# Comparing elastic constant C44, Young's modulus and Debye temperature among crystals that contain tellurium

In this example we consider 14 crystals that contain tellurium. For each of them the elastic constant C44, Young's modulus and Debye temperature were calculated at the PBEsol level using the unnamed code, and the results are collected in the following table.

```
crystal             C44 (GPa)  Young's modulus (GPa)  elastic Debye temperature (K)
ZrTe (NiAs type)        124.3                    164                            336
ThGeTe (I4/mmm)          54.0                    121                            256
SnTe (R3m)               50.7                     76                            227
Sn5Te4Se (I4/mmm)        15.5                     72                            223
AlAgTe2 (P3m1)           10.9                     45                            185
CdPbTeSe (R3m)           26.5                     58                            184
Zn2Cd3Te5 (R3m)          14.5                     45                            179
Mg2AlAuTe4 (I-42m)       17.8                     39                            177
MgCd4Te5 (R3m)           11.7                     37                            163
AlAgHg2Te4 (I-42m)       21.9                     42                            160
CdAg2SnTe4 (I-42m)       19.2                     37                            156
Au2HgSiTe4 (I-42m)       24.3                     43                            153
CaGaInTe4 (I-4)          12.0                     28                            146
AgInTe2 (R3m)             9.8                     29                            139
```

In most cases, a crystal whose Debye temperature is higher also has a Young's modulus that is higher. The tendency does not hold for every pair. Compare MgCd4Te5 and Au2HgSiTe4: MgCd4Te5 has the higher Debye temperature (163 K against 153 K), while its Young's modulus is lower (37 GPa against 43 GPa). Of the crystals in the table, ZrTe has the highest Debye temperature, 336 K, and AgInTe2 has the lowest, 139 K.